The density, formation energy and volume per atom of crystals that contain arsenic as calculated

For 11 crystals that contain arsenic, the following table gives the density, formation energy and volume per atom. These values come from calculations with SevenNet-0, carried out in SevenNet 0.13.0. Unlike the other columns, the mean atomic mass is not computed from the calculations. It is fixed by the formula alone.

| crystal | density (g/cm³) | mean atomic mass (u) | formation energy (eV/atom) | volume per atom (Å³) |
|---|---|---|---|---|
| Mg2As2O7 (C2/m) | 3.8 | 28.22 | -1.88 | 12.3 |
| SrPd2As2 (I4/mmm) | 7.3 | 90.06 | -0.79 | 20.5 |
| Ga3As2P (Cc) | 4.8 | 65.00 | -0.38 | 22.7 |
| Ga4As3P (Cm) | 4.8 | 66.83 | -0.37 | 22.9 |
| CoNiAs2 (Pnnm) | 7.9 | 66.87 | -0.31 | 14.0 |
| AlGaIn2As4 (P3m1) | 4.9 | 78.25 | -0.31 | 26.6 |
| Ga2In2AsP3 (R3m) | 4.6 | 67.12 | -0.28 | 24.3 |
| In4Sb3As (R3m) | 5.4 | 112.44 | -0.13 | 34.8 |
| Al4B4Sb2AsP5 (P1) | 3.6 | 39.03 | -0.13 | 17.8 |
| AlIn3As3N (P3m1) | 5.2 | 76.28 | -0.07 | 24.4 |
| BiAs (R3m) | 8.1 | 141.95 | -0.01 | 29.2 |

Of all the crystals in the table, In4Sb3As has the largest volume per atom, at 34.8 Å³, whereas Mg2As2O7 has the smallest volume per atom, at 12.3 Å³. The table suggests that the volume per atom follows the mean atomic mass in the same direction, so that a higher mean atomic mass generally goes along with a larger volume per atom. A counterexample is provided by SrPd2As2, whose mean atomic mass of 90.06 u is higher than the 67.12 u of Ga2In2AsP3, while its volume per atom (20.5 Å³) is nevertheless smaller than the 24.3 Å³ of Ga2In2AsP3. The 4 crystals that contain indium have a mean volume per atom of 27.5 Å³, compared with 19.9 Å³ for the remaining ones. CoNiAs2 and Ga2In2AsP3 have nearly the same mean atomic mass, 66.87 u and 67.12 u, yet their volume per atom differs clearly, at 14.0 Å³ and 24.3 Å³ respectively.